# Calculated band gap, effective electron mass and density of crystals that contain sulfur

Below are the band gap, effective electron mass and density of 10 crystals that contain sulfur. All values were calculated at the r2SCAN level with the unnamed plane-wave code.

```
crystal,band gap (eV),electron mass (mₑ),density (g/cm³)
Pb8Te4SeS3 (I4/mmm),0.31,0.181,7.7
AlAgHg2S4 (I-42m),0.87,0.136,5.9
Cd5Se4S (R3m),1.05,0.104,5.4
Zn2Cd3Se2S3 (R3m),1.21,0.140,4.9
Zn2SeS (R3m),2.06,0.167,4.8
GaInS3 (P6_3/mmc),0.34,0.074,4.4
MgZn4S3O2 (Imm2),1.34,0.215,4.2
MgZn5Se2S4 (P3m1),2.22,0.186,4.2
NaLiIn4Ag2S8 (C2),1.64,0.220,4.0
KNaH2S2 (Pm),3.64,0.394,1.7
```

Of the crystals listed, KNaH2S2 has the largest band gap, at 3.64 eV, while Pb8Te4SeS3 has the smallest, at 0.31 eV. Crystals with a larger band gap tend to have a lower density, although the trend is not strict. Compare Cd5Se4S with GaInS3. The band gap is 1.05 eV for Cd5Se4S and 0.34 eV for GaInS3, so it is larger for Cd5Se4S, yet the density of Cd5Se4S, 5.4 g/cm³, is higher than the 4.4 g/cm³ of GaInS3.